Below are PBEsol values of volume per atom, formation energy and maximum atomic spin moment for 8 crystals that contain iridium, all calculated with Quantum ESPRESSO.

| crystal | structure | volume per atom (Å³) | formation energy (eV/atom) | max. spin moment of an atom (μB) |
|---|---|---|---|---|
| Co7Ir | P-6m2 | 11.07 | 0.0588 | 1.742 |
| Al3CoNiIr | P3m1 | 12.24 | -0.6878 | 0.085 |
| Ca4RhIrO8 | C2/m | 12.33 | -2.1098 | 0.468 |
| Co3Ir4Ru | P2 | 12.72 | 0.0704 | 1.414 |
| CoIr2 | CdI2 type | 13.01 | 0.0404 | 1.555 |
| Co2Ir | I4/mcm | 13.05 | 0.4548 | 1.750 |
| IrRu | Cmmm | 14.18 | 0.4679 | 0.572 |
| FeIr2Sn | Heusler | 14.95 | 0.0756 | 3.051 |

The highest formation energy in the table belongs to IrRu (0.4679 eV/atom), the lowest formation energy to Ca4RhIrO8 (-2.1098 eV/atom). A larger volume per atom mostly goes with a higher formation energy, though not in every case. Compared with Co7Ir, Ca4RhIrO8 has a larger volume per atom (12.33 Å³ versus 11.07 Å³) and yet a lower formation energy (-2.1098 eV/atom versus 0.0588 eV/atom). Al3CoNiIr and Ca4RhIrO8 have nearly the same volume per atom, 12.24 Å³ and 12.33 Å³, but their formation energy differs clearly, -0.6878 eV/atom against -2.1098 eV/atom.